I used VASP 6.6.1 with PBE to calculate the surface energy, band gap and ionisation energy of 9 films that contain gallium. The table collects the results.

| crystal | crystal structure | film | surface energy (J/m²) | band gap (eV) | ionisation energy (eV) |
|---|---|---|---|---|---|
| Li3Al2GaO6(10-10) | P31m | 13.9 Å | 0.972 | 1.8 | 5.85 |
| AlGaO3(001) | C2/m | 11.2 Å | 1.942 | 1.3 | 6.96 |
| Al2Ga3Sb5(100) | I-4m2 | 4.4 Å | 0.401 | 1.0 | 4.95 |
| Ga2InAs3(100) | I-4m2 | 8.3 Å | 0.500 | 0.9 | 4.87 |
| AlGaIn3As3N2(010) | Cm | 5.8 Å | 0.524 | 0.6 | 4.96 |
| GaSb(10-10) | wurtzite | 11.4 Å | 0.377 | 0.4 | 4.48 |
| Ga3SbAs2(11-20) | P3m1 | 6.3 Å | 0.505 | 0.3 | 4.87 |
| GaAuAsP(11-20) | R3m | 5.8 Å | 0.387 | 0.3 | 5.00 |
| GaIn2As2N(100) | I-4m2 | 4.0 Å | 0.390 | 0.3 | 4.58 |

In this table the highest surface energy belongs to AlGaO3(001), with 1.942 J/m², and the lowest surface energy to GaSb(10-10), with 0.377 J/m². The surface energy tends to grow with the ionisation energy, with some exceptions. I note GaAuAsP(11-20) and Ga3SbAs2(11-20) as one departure from the rule. The ionisation energy of GaAuAsP(11-20) (5.00 eV) is higher than that of Ga3SbAs2(11-20) (4.87 eV), and still its surface energy, 0.387 J/m², is lower than 0.505 J/m².